Crystals of three elements: calculated density and volume per atom

Listed are 13 crystals of three elements with their density and volume per atom, as calculated by PET-MAD-S 1.6 in UPET. The column of mean atomic mass is derived from the chemical formula alone.

```
crystal   structure  density (g/cm³)  volume per atom (Å³)  mean atomic mass (u)
TiNbIr4       F-43m            15.77                  16.0                 151.6
MgCdTe2        R-3m             5.93                  27.4                  98.0
GeSn5Se6       C2/m             5.93                  26.6                  95.0
AlBiSe3        R-3c             6.61                  23.8                  94.6
Cu2AgSn        Amm2             9.31                  15.8                  88.4
CaLiSn2       F-43m             4.50                  26.2                  71.1
AlCuSe2    P6_3/mmc             4.70                  22.0                  62.1
Ni3PtSi4         Pm             7.87                  12.8                  60.4
Ag3SnP7      P2_1/m             4.93                  20.2                  59.9
ZrWO4         I-4m2             7.31                  12.8                  56.5
ZnSnO3         C2/m             6.32                  12.2                  46.4
SrZrO3         Pnma             5.44                  13.9                  45.4
Si2GeN4          Cc             4.35                  10.1                  26.4
```

For MgCdTe2, a volume per atom of 27.4 Å³ is obtained, the largest in the table. The smallest, 10.1 Å³, is obtained for Si2GeN4. Crystals with a larger volume per atom tend to have a higher mean atomic mass as well, though not without exceptions. An exception is seen for CaLiSn2 and TiNbIr4: CaLiSn2 has the larger volume per atom of the two (26.2 Å³ against 16.0 Å³), yet its mean atomic mass is lower (71.1 u against 151.6 u). If the table is divided, the 3 crystals that contain selenium give a mean volume per atom of 24.1 Å³, and the others give 16.7 Å³. TiNbIr4 and Cu2AgSn have nearly the same volume per atom (16.0 Å³ and 15.8 Å³) but clearly different values of the mean atomic mass (151.6 u and 88.4 u).